## Results for crystals of space group P-6m2: elastic constant C13, elastic constant C11, maximum zone-centre phonon frequency without LO shift and elastic constant C33

The table lists the elastic constant C13, elastic constant C11, maximum zone-centre phonon frequency without LO shift and elastic constant C33 of 8 crystals of space group P-6m2, calculated with MACE-MPA-0 in MACE.

| crystal | C13 (GPa) | C11 (GPa) | max. phonon at Γ, no LO shift (cm⁻¹) | C33 (GPa) |
|---|---|---|---|---|
| TbGaAs | 52.16 | 79.0 | 199.5 | 143 |
| NiAuPd2Ge2 | 96.59 | 173.4 | 217.1 | 152 |
| GaInCo2Cu2 | 62.18 | 216.1 | 256.0 | 248 |
| Ca4As2Se | 17.99 | 51.9 | 301.1 | 79 |
| Ti4AlInP2 | 91.44 | 159.6 | 384.3 | 177 |
| Sc2PtSnO6 | 104.04 | 158.0 | 567.2 | 174 |
| HfNb3N4 | 239.04 | 580.0 | 611.0 | 545 |
| HfW4C5 | 248.38 | 699.2 | 666.1 | 758 |

Of the crystals in the table, HfW4C5 has the highest maximum zone-centre phonon frequency without LO shift (666.1 cm⁻¹) and TbGaAs has the lowest maximum zone-centre phonon frequency without LO shift (199.5 cm⁻¹). As a tendency, a higher elastic constant C13 goes with a higher maximum zone-centre phonon frequency without LO shift. A few crystals may depart from it. Compare NiAuPd2Ge2 with Ca4As2Se: the elastic constant C13 is higher for NiAuPd2Ge2 (96.59 GPa) than for Ca4As2Se (17.99 GPa), while the maximum zone-centre phonon frequency without LO shift of NiAuPd2Ge2 (217.1 cm⁻¹) is lower than that of Ca4As2Se (301.1 cm⁻¹). This is an exception to the tendency.